## Density and mean nearest-neighbour distance for crystals of space group Fd-3m

The table below lists the density and mean nearest-neighbour distance of 7 crystals of space group Fd-3m, calculated with MACE-MPA-0 in MACE.

```
crystal   density (g/cm³)  mean nearest-neighbour distance (Å)
RbOs2O6               6.9                                 2.07
Ta2Cd2O7              8.0                                 2.07
Fe3O4                 4.8                                 2.00
Si3N4                 3.9                                 1.82
Nb2Hg2O7              7.7                                 2.09
Ta2Zn2O7              7.3                                 2.04
Ta2Hg2O7              9.7                                 2.08
```

Of all entries, Ta2Hg2O7 has the highest density (9.7 g/cm³) and Si3N4 the lowest (3.9 g/cm³). Crystals with a larger mean nearest-neighbour distance mostly have a higher density as well. For RbOs2O6 and Ta2Zn2O7, the tendency is reversed. Although RbOs2O6 has the larger mean nearest-neighbour distance (2.07 Å against 2.04 Å), its density of 6.9 g/cm³ is lower than that of Ta2Zn2O7, 7.3 g/cm³.